## Crystals of space group R-3m: elastic constant C33, bulk modulus, Poisson's ratio and refractive index

Using PBEsol in VASP, the elastic constant C33, bulk modulus, Poisson's ratio and refractive index were calculated for 15 crystals of space group R-3m, and these values make up the table below.

\begin{tabular}{lrrrr}
\hline
crystal & C33 (GPa) & bulk modulus (GPa) & Poisson's ratio & long-wavelength refractive index \\
\hline
YTlSe2 & 78.1 & 44.89 & 0.2565 & 2.943 \\
Sr2BrN & 90.7 & 50.44 & 0.2512 & 2.268 \\
KCu3O2 & 57.4 & 60.01 & 0.4470 & 2.287 \\
KLuF4 & 86.1 & 60.58 & 0.2737 & 1.490 \\
CaCN2 & 211.1 & 75.04 & 0.3817 & 1.857 \\
GaAuS2 & 328.4 & 80.40 & 0.3676 & 3.081 \\
NaInO2 & 144.5 & 98.70 & 0.2532 & 1.979 \\
LaCuO2 & 205.5 & 109.82 & 0.3868 & 2.219 \\
ZnCN2 & 412.7 & 123.16 & 0.3781 & 2.230 \\
LiRhO2 & 163.8 & 131.89 & 0.3280 & 2.729 \\
B6Sb & 306.7 & 166.87 & 0.1784 & 2.925 \\
Mg3ZnO4 & 336.2 & 167.00 & 0.2424 & 1.891 \\
MgSnN2 & 343.2 & 169.71 & 0.2062 & 2.581 \\
Zn2Al3InO8 & 373.1 & 181.48 & 0.2855 & 1.943 \\
YScIn2N4 & 327.9 & 183.51 & 0.2759 & 3.005 \\
\hline
\end{tabular}

In most cases, the crystals with a higher elastic constant C33 are also the ones whose bulk modulus is higher, so the two properties tend to rise together. ZnCN2 does not follow this trend, however: its elastic constant C33 is higher than that of YScIn2N4 (412.7 GPa against 327.9 GPa), yet its bulk modulus, 123.16 GPa, is lower than the 183.51 GPa of YScIn2N4. At 183.51 GPa, the bulk modulus of YScIn2N4 is the highest in the table, whereas YTlSe2 has the lowest bulk modulus, with 44.89 GPa. In terms of elastic constant C33, GaAuS2 and YScIn2N4 are almost the same (328.4 GPa against 327.9 GPa), whereas their bulk modulus is clearly different (80.40 GPa against 183.51 GPa).